For 16 single layers, the electron affinity and band gap were calculated with VASP 6.6.1 at the r2SCAN level and are given in the table. Structural relaxation had been carried out beforehand with PBE+D3(BJ).

| crystal | electron affinity (eV) | band gap (eV) |
|---|---|---|
| MgAl2H8 | 2.8 | 5.395 |
| GaSe | 3.6 | 2.529 |
| CdI2 | 3.7 | 2.879 |
| As | 3.8 | 0.481 |
| HfIN | 4.0 | 1.233 |
| BiSb3Te6 | 4.1 | 1.028 |
| Sb2Se3 | 4.3 | 1.048 |
| Bi2Te2Se | 4.4 | 1.202 |
| CrGeTe3 | 4.5 | 0.508 |
| Y2Se3 | 4.7 | 2.410 |
| NaBiCl4 | 4.7 | 3.211 |
| ZrNCl | 4.7 | 2.196 |
| Bi2Se3 | 4.9 | 1.271 |
| SnS2 | 5.2 | 1.905 |
| MgGeBr6 | 5.6 | 1.873 |
| NiO2 | 7.1 | 1.695 |

The values show no clear connection between band gap and electron affinity. Of all crystals in the table, NiO2 has the largest electron affinity, at 7.1 eV. MgAl2H8 has the smallest, at 2.8 eV.